Calculated values (SevenNet-0, SevenNet) of the distance to the site's neighbours and change in volume per atom are listed for 8 point defects in crystals that contain carbon.

```
crystal    crystal structure                      defect  mean distance to neighbours (Å)  change in volume (%)
C                    diamond   B-doped, cell of 32 atoms                             1.59                 0.882
VSi3C4                  P3m1   N-doped, cell of 32 atoms                             1.91                -0.554
MoSiC2                  P3m1                    11.1% Nb                             2.14                 0.761
SiC              zinc blende                    6.25% Br                             2.32                 4.890
TaC                  WC type   B-doped, cell of 36 atoms                             2.34                 0.813
Zr2Hf2CN3                R3m   S-doped, cell of 32 atoms                             2.48                 2.503
ThCN                    C2/m  Ba-doped, cell of 24 atoms                             2.73                 4.005
V2AlC               P6_3/mmc                      25% Cl                             2.74                 7.470
```

- The largest change in volume per atom belongs to V2AlC with 25% Cl, at 7.470 %. The smallest belongs to N-doped VSi3C4, at -0.554 %.
- The distance to the site's neighbours tends to be larger where the change in volume per atom is larger.
- Counterexample: B-doped C and MoSiC2 with 11.1% Nb. Change in volume per atom: 0.882 % and 0.761 %. Distance to the site's neighbours: 1.59 Å and 2.14 Å. So B-doped C has the larger change in volume per atom and yet the smaller distance to the site's neighbours.